We consider 16 point defects in crystals that contain molybdenum. Their defect formation energy and outward shift of the neighbours were calculated with CP2K at the rev-vdW-DF2 level and are listed below.

```
crystal,crystal structure,defect,defect formation energy (eV),mean outward shift of neighbours (Å)
W2Mo2SeS7,Pm,"S-on-Mo antisite (next to 6 S), cell of 24 atoms",5.78,0.033
WMoSe3S,P3m1,"Mo vacancy, cell of 23 atoms",4.84,-0.065
TaMoSe2S2,P-6m2,"S vacancy, cell of 23 atoms",3.26,0.173
W3MoSe6S2,Cm,"Se-on-S antisite (site 2 of 2), cell of 24 atoms",0.66,0.032
W3MoTe4Se4,Pm,"Mo-on-W antisite (next to 2 Se, 4 Te and 2 W), cell of 24 atoms",-0.47,0.000
NbW2MoS8,Pmm2,"S-on-W antisite (site 1 of 2), cell of 24 atoms",5.46,0.054
ReMo3S8,Pmm2,"S vacancy (site 3 of 4), cell of 23 atoms",3.33,-0.016
WMoTe2Se2,P-6m2,"Se-on-W antisite, cell of 24 atoms",3.78,0.124
NbMoTeSe3,P3m1,"Mo vacancy, cell of 23 atoms",4.65,0.025
NbWMo2S8,Pmm2,"W-on-Mo antisite (site 2 of 2), cell of 24 atoms",0.03,-0.009
Mo4Te6SeS,Pm,"Te vacancy (site 4 of 6), cell of 23 atoms",2.67,-0.105
TaMoS4,P-6m2,"Mo-on-S antisite (next to 3 Mo), cell of 24 atoms",4.21,-0.163
WMoSe4,P-6m2,"W-on-Se antisite (next to 3 W), cell of 24 atoms",5.74,-0.164
WMoTe4,P-6m2,"Te vacancy (next to 3 Mo), cell of 23 atoms",2.95,-0.081
W3MoS8,Pmm2,"Mo-on-W antisite (site 1 of 3), cell of 24 atoms",-0.13,0.004
NbMoTe4,P-6m2,"Nb vacancy, cell of 23 atoms",2.27,0.001
```

The largest outward shift of the neighbours is found for the S vacancy in TaMoSe2S2 and the smallest for the W-on-Se antisite in WMoSe4. Knowing the outward shift of the neighbours of a crystal in this table does not allow a reliable estimate of its defect formation energy.